Data set of films that contain carbon: minimum direct gap and surface energy

For 7 films that contain carbon we calculated the minimum direct gap and surface energy with PBE, using ABINIT, and collected the results in the table below.

```
crystal         crystal structure    film  minimum direct gap (eV)  surface energy (J/m²)
SiSnC2(11-20)                 R3m   5.0 Å                    0.183                  1.665
Al4C3(10-11)                 R-3m   5.8 Å                    1.685                  1.467
Al2CO(11-20)                P-6m2  10.4 Å                    2.337                  1.186
ZrSiC2(10-10)              P6_3mc   5.9 Å                    0.880                  1.349
KCaCO3F(11-20)              P-6m2   7.7 Å                    3.814                  0.433
HfC(0001)                P6_3/mmc   9.3 Å                    0.509                  1.605
CaSc2CO2(100)              I4/mmm   3.9 Å                    0.534                  0.815
```

The largest minimum direct gap here is that of KCaCO3F(11-20), 3.814 eV, and the smallest is that of SiSnC2(11-20), 0.183 eV. Across the table, a higher surface energy tends to go with a smaller minimum direct gap. Al4C3(10-11) and CaSc2CO2(100) are an example where the tendency fails: the surface energy of Al4C3(10-11) is higher (1.467 J/m² against 0.815 J/m²), and still its minimum direct gap, 1.685 eV, is larger than the 0.534 eV found for CaSc2CO2(100). Of the crystals in the table, 3 contain oxygen. Their minimum direct gap averages 2.228 eV, while the other crystals average 0.814 eV.